Listed here are 9 crystals that contain sulfur together with their band gaps. The calculations used LDA as implemented in VASP 6.6.1. The structures used here had earlier been relaxed with r2SCAN. The column of mean atomic mass is taken from the formulas alone.

| crystal | band gap (eV) | mean atomic mass (u) |
|---|---|---|
| La2SO2 (P-3m1) | 2.8 | 68 |
| Mg2SeS (P3m1) | 2.6 | 40 |
| CdS (wurtzite) | 0.9 | 72 |
| CuSbS2 (Pnma) | 0.7 | 62 |
| W2SO5 (P4mm) | 0.4 | 60 |
| TiSnS4 (P-4m2) | 0.3 | 49 |
| SnPb4Te2S3 (I4mm) | 0.2 | 130 |
| TiV3S8 (Immm) | 0.0 | 38 |
| Nb5S4 (I4/m) | 0.0 | 66 |

The band gap and the mean atomic mass of these crystals vary independently, as far as the table shows.